Worked example: minimum direct gap and effective electron mass of crystals that contain germanium

Consider the following 10 crystals that contain germanium. Their minimum direct gap and effective electron mass were calculated using GPAW at the LDA level, and the results are given in the table. The crystal structures had been relaxed beforehand with PBE.

| crystal | minimum direct gap (eV) | electron mass (mₑ) |
|---|---|---|
| SiGe3O8 (Cmmm) | 1.763 | 0.3 |
| ZrGeO4 (Cmmm) | 1.131 | 0.3 |
| Si2GeO6 (C2) | 4.622 | 0.5 |
| ZnGeO2 (P3m1) | 0.437 | 0.4 |
| RbCdGeAs2 (P-1) | 0.623 | 0.3 |
| Si2GeSnO8 (P1) | 2.946 | 0.6 |
| Hf2GeN4 (Pm) | 1.268 | 0.4 |
| HfGeO4 (P-42_1m) | 2.123 | 0.4 |
| Hf2GeO6 (C2) | 4.269 | 0.7 |
| GeC2O6 (C222) | 3.970 | 0.8 |

The largest minimum direct gap in the table belongs to Si2GeO6, at 4.622 eV, and the smallest to ZnGeO2, at 0.437 eV. As a general tendency, where the minimum direct gap is larger, the effective electron mass is larger too. This does not hold for every pair. Although the minimum direct gap of SiGe3O8 (1.763 eV) is larger than that of ZnGeO2 (0.437 eV), the effective electron mass of SiGe3O8 is smaller: 0.3 mₑ against 0.4 mₑ.